**Calculated volume per atom, minimum direct gap and density of crystals that contain mercury**

Calculations with PBE+D4 in VASP 6.6.1 gave the volume per atom, minimum direct gap and density of 7 crystals that contain mercury. The table below shows the results.

```
crystal,structure,volume per atom (Å³),minimum direct gap (eV),density (g/cm³)
HgSe,P3_221,25.92,0.7,8.954
HgTe,P3_221,30.26,0.6,9.005
CdHgS2,P3m1,25.59,0.2,6.118
Hg3SeS2,C2,24.58,0.9,8.387
ZnHgS2,P3m1,22.52,0.4,6.085
MgHgS2,P3m1,24.12,0.8,4.974
HgS,P3_221,23.84,1.3,8.104
```

Most crystals with a higher density also show a larger volume per atom. Hg3SeS2 and CdHgS2 are an exception. Hg3SeS2 has the higher density (8.387 g/cm³ against 6.118 g/cm³). Yet its volume per atom is smaller, at 24.58 Å³ against 25.59 Å³. Density follows from two quantities: the mean atomic mass and the volume per atom. The first divided by the second, with u and Å³ as units, gives g/cm³ after multiplication by 1.6605. The lowest density is found for MgHgS2, with 4.974 g/cm³. The highest is found for HgTe, with 9.005 g/cm³.